## Crystals of space group P4mm: maximum atomic spin moment and Fermi velocity

We consider here 6 crystals of space group P4mm, whose maximum atomic spin moment and Fermi velocity were computed with PBEsol in VASP and are listed in the table that follows. Structural relaxation had been carried out in advance with PBE. It should be borne in mind that the mean atomic mass follows from the formula rather than from the calculations.

| crystal | max. spin moment of an atom (μB) | mean Fermi velocity (×10⁵ m/s) | mean atomic mass (u) |
|---|---|---|---|
| ScTaMnCo | 0.04 | 2.545 | 84.9 |
| ScTaFeCo | 0.71 | 2.753 | 85.2 |
| ZrInFeAu | 1.60 | 3.598 | 114.7 |
| ZrMnInAu | 3.14 | 3.261 | 114.5 |
| MnAlCoCu | 3.35 | 4.374 | 51.1 |
| MnAlNiPd | 3.69 | 4.866 | 61.8 |

- In most cases, the crystal with the higher Fermi velocity of a given pair is also the one with the larger maximum atomic spin moment.
- Compare ZrInFeAu with ZrMnInAu: the Fermi velocity is higher for ZrInFeAu (3.598 ×10⁵ m/s, against 3.261 ×10⁵ m/s), whereas the maximum atomic spin moment is smaller (1.60 μB, against 3.14 μB).
- No crystal in the table exceeds MnAlNiPd in Fermi velocity (4.866 ×10⁵ m/s), and none falls below ScTaMnCo (2.545 ×10⁵ m/s).